## Crystals that contain barium: longitudinal speed of sound and density

Longitudinal speed of sound and density, calculated with rigid-ion Morse in LAMMPS, for 11 crystals that contain barium. Values are below. Mean atomic mass is not a calculated result. It follows from the formula.

| crystal | structure | longitudinal speed of sound (km/s) | mean atomic mass (u) | density (g/cm³) |
|---|---|---|---|---|
| BaCa3O4 | C2/m | 6.03 | 40.20 | 4.40 |
| Ba2SrCaSn4O12 | I4/mmm | 6.14 | 53.46 | 6.52 |
| BaCaZr2O6 | Amm2 | 7.20 | 45.59 | 5.24 |
| BaSrZrTiO6 | F-43m | 7.17 | 46.00 | 5.69 |
| BaSrZrTiO6 | P4_2/mmc | 7.14 | 46.00 | 5.69 |
| Ba6GeO8 | Fm-3m | 4.42 | 68.31 | 5.61 |
| BaSrTiSnO6 | Pmmm | 6.74 | 48.75 | 6.19 |
| Ba2SrZr3O9 | P-3m1 | 7.34 | 52.00 | 5.90 |
| BaSr3Sn4O12 | Im-3m | 6.51 | 53.35 | 6.51 |
| Ba3SrCa2O6 | P-62m | 4.66 | 56.31 | 5.33 |
| BaSr2O3 | P-3m1 | 4.63 | 60.09 | 5.49 |

The longitudinal speed of sound of Ba2SrZr3O9 is the highest here, 7.34 km/s. That of Ba6GeO8 is the lowest, 4.42 km/s. Longitudinal speed of sound and mean atomic mass tend to move in opposite directions here. There are exceptions. Ba2SrZr3O9 and BaCa3O4 go against this. Longitudinal speed of sound: 7.34 km/s for Ba2SrZr3O9, 6.03 km/s for BaCa3O4. Mean atomic mass: 52.00 u for Ba2SrZr3O9, 40.20 u for BaCa3O4. So Ba2SrZr3O9 has the higher longitudinal speed of sound but the higher mean atomic mass. 4 crystals contain zirconium. Their mean longitudinal speed of sound is 7.21 km/s. The others average 5.59 km/s.